**Ionisation energy and minimum direct gap, calculated for films that contain indium**

The table gives ionisation energy and minimum direct gap for 19 films that contain indium, calculated with r2SCAN in VASP 6.6.1.

| crystal | crystal structure | film | ionisation energy (eV) | minimum direct gap (eV) |
|---|---|---|---|---|
| AlGaIn4As6(010) | Cm | 6.3 Å | 5.08 | 0.99 |
| GaInS3(11-20) | R3c | 6.4 Å | 6.50 | 1.61 |
| Ga3In3Sb2As4(010) | Cm | 12.8 Å | 4.78 | 0.77 |
| AlGaInAs3(11-20) | P3m1 | 4.1 Å | 5.61 | 2.11 |
| TaInO4(001) | P2/c | 7.8 Å | 6.86 | 3.18 |
| AlGaIn3P5(11-20) | R3m | 8.1 Å | 5.61 | 1.95 |
| GaInAsN(11-20) | P3m1 | 7.5 Å | 5.29 | 0.83 |
| Ga2InAs3(010) | Imm2 | 12.5 Å | 5.14 | 1.12 |
| GaIn5N6(10-10) | P31m | 5.2 Å | 5.13 | 0.47 |
| AlGa2InSb4(11-20) | R3m | 11.0 Å | 4.81 | 0.85 |
| Ga3InAs2P2(010) | Cm | 8.0 Å | 5.38 | 1.82 |
| AlIn2Sb2As(010) | Imm2 | 19.8 Å | 4.78 | 0.68 |
| AlInCu2O4(10-10) | P-3m1 | 13.3 Å | 4.85 | 1.08 |
| GaInSb2(100) | Pmn2_1 | 6.7 Å | 4.85 | 0.46 |
| In3AsP2(100) | Imm2 | 6.3 Å | 5.32 | 1.27 |
| InB3Sb2P2(11-20) | R3m | 9.3 Å | 4.91 | 0.79 |
| AlGaIn2P4(010) | Cm | 4.0 Å | 5.83 | 2.47 |
| In3Sb2As(100) | I-4m2 | 6.8 Å | 4.82 | 0.81 |
| InN(110) | zinc blende | 14.1 Å | 5.30 | 0.44 |

The largest minimum direct gap is that of TaInO4(001), at 3.18 eV, and the smallest is that of InN(110), at 0.44 eV. A larger minimum direct gap tends to go with a higher ionisation energy, though not without exceptions. An exception is AlGa2InSb4(11-20). Its minimum direct gap, 0.85 eV, is larger than that of InN(110), 0.44 eV, but its ionisation energy, 4.81 eV, is lower than the 5.30 eV of InN(110). The tendency likewise fails for In3Sb2As(100) against GaIn5N6(10-10): a larger minimum direct gap (0.81 eV against 0.47 eV) goes with a lower ionisation energy (4.82 eV against 5.13 eV). Split by whether they contain nitrogen, the crystals give mean minimum direct gaps of 0.58 eV for the 3 that do and 1.37 eV for the others.